Table of elastic constant C11, lattice parameter c and Debye temperature for crystals of space group I4_1/a

For 11 crystals of space group I4_1/a I calculated the elastic constant C11, lattice parameter c and Debye temperature with PBEsol, using VASP 6.6.1, and collected the results below.

```
crystal  C11 (GPa)   c (Å)  elastic Debye temperature (K)
GeSnO4      374.30  10.712                            440
InAsO4      295.70  11.129                            426
BiAsO4      212.87  11.646                            356
SrMoO4      120.18  11.905                            363
WPbO4       114.84  11.908                            234
MoPbO4      113.96  11.961                            267
AgTcO4       70.73  11.327                            198
SrWS4        58.93  15.475                            185
NaIO4        57.73  11.725                            269
NaReO4       49.37  11.548                            218
Li4AsH       38.33  12.495                            320
```

On the whole, elastic constant C11 goes up with Debye temperature: where the Debye temperature is higher, the elastic constant C11 tends to be higher too. Compare Li4AsH and AgTcO4: Li4AsH has a Debye temperature of 320 K and AgTcO4 one of 198 K, so Li4AsH has the higher Debye temperature. Its elastic constant C11 is lower, though: 38.33 GPa for Li4AsH, 70.73 GPa for AgTcO4. GeSnO4 has the highest elastic constant C11 in the table at 374.30 GPa, and Li4AsH the lowest at 38.33 GPa.